For 9 crystals that contain oxygen, minimum direct gap and effective hole mass were computed with PBE, using CP2K, and are collected below. Relaxation of the structures was done separately, with r2SCAN, ahead of these runs.

| crystal | minimum direct gap (eV) | hole mass (mₑ) |
|---|---|---|
| Ti3SiO8 (C2/m) | 1.43 | 2.185 |
| LiTiSnBiO6 (R3) | 2.21 | 2.131 |
| TiSi2O6 (C222) | 4.21 | 2.022 |
| RbScHf2O6 (Amm2) | 3.61 | 1.766 |
| BaSrHfPbO6 (F-43m) | 2.47 | 1.246 |
| SrAl2SnO6 (I-42m) | 1.06 | 1.207 |
| MgZnO2 (R-3m) | 2.22 | 1.168 |
| TlSbO3 (R-3) | 2.49 | 0.848 |
| Hf3TiO8 (Pm-3m) | 1.61 | 0.670 |

The largest effective hole mass in the table belongs to Ti3SiO8 (2.185 mₑ), the smallest effective hole mass to Hf3TiO8 (0.670 mₑ). No clear relation between minimum direct gap and effective hole mass shows up in this table.